Computed values of lattice parameter a and degree of spin polarisation near the Fermi level for crystals of space group P2/m that contain palladium

This table presents the lattice parameter a and degree of spin polarisation near the Fermi level of 7 crystals of space group P2/m that contain palladium. The values were computed with PBE using VASP 6.6.1.

| crystal | a (Å) | degree of spin polarisation (%) |
|---|---|---|
| Ni2PdPt | 4.513 | 71 |
| Fe2CoPd | 4.517 | 70 |
| Fe2Co2NiPd3 | 4.587 | 70 |
| MnFe2CoPd2 | 4.426 | 64 |
| Fe2Ni2PdPt | 4.627 | 58 |
| MnFe2Pd3 | 4.614 | 52 |
| Mn5Pd3Pt2 | 6.873 | 36 |

At the upper end of the range of lattice parameters a stands Mn5Pd3Pt2 with 6.873 Å, and at the lower end MnFe2CoPd2 with 4.426 Å. A higher degree of spin polarisation near the Fermi level is usually accompanied by a smaller lattice parameter a in this table.

Not every pair follows the trend. Fe2CoPd, whose degree of spin polarisation near the Fermi level is higher than that of MnFe2CoPd2 (70 % versus 64 %), has a lattice parameter a of 4.517 Å, which is larger than the 4.426 Å found for MnFe2CoPd2. A mean lattice parameter a of 5.338 Å is found for the 3 entries that contain platinum, against 4.536 Å for the rest of the table.